Crystals that contain arsenic: elastic constant C12, minimum optical phonon frequency and maximum zone-centre phonon frequency without LO shift

Here are 12 crystals that contain arsenic, each with its elastic constant C12, minimum optical phonon frequency and maximum zone-centre phonon frequency without LO shift. The numbers come from calculations with PBE, run in Quantum ESPRESSO 7.5.

```
crystal       structure  C12 (GPa)  min. optical phonon at Γ (cm⁻¹)  max. phonon at Γ, no LO shift (cm⁻¹)
InAs           wurtzite      35.75                             39.4                                   202
ZrCoAs     half-Heusler      92.94                            213.2                                   245
NbAs             I4_1md     141.71                            142.3                                   257
NbAs            WC type      91.37                            250.5                                   258
TiCoAs     half-Heusler     117.31                            246.6                                   279
Ca3GeAs           Pm-3m       9.36                            -33.5                                   304
Al2SbAs             R3m      33.03                             60.2                                   346
AlAs           wurtzite      44.92                             70.7                                   349
AlGa2As2P         I-4m2      22.43                             80.9                                   378
Al4SbAsP2           R3m      39.23                             51.7                                   422
Al3BAs4           P-43m      53.37                            104.3                                   511
LiBeAs           P4/nmm       6.60                            109.2                                   555
```

At the top of the elastic constant C12 scale sits NbAs (I4_1md), with 141.71 GPa. At the bottom sits LiBeAs, with 6.60 GPa. The minimum optical phonon frequency and the elastic constant C12 mostly move together. A higher minimum optical phonon frequency usually comes with a higher elastic constant C12. The tendency does not hold for LiBeAs and Al4SbAsP2. Of the two, LiBeAs has the higher minimum optical phonon frequency, at 109.2 cm⁻¹ compared with 51.7 cm⁻¹. But its elastic constant C12 of 6.60 GPa is lower than the 39.23 GPa of Al4SbAsP2.

In the table, a negative frequency stands for an imaginary one. An imaginary frequency means the structure is not stable in this form.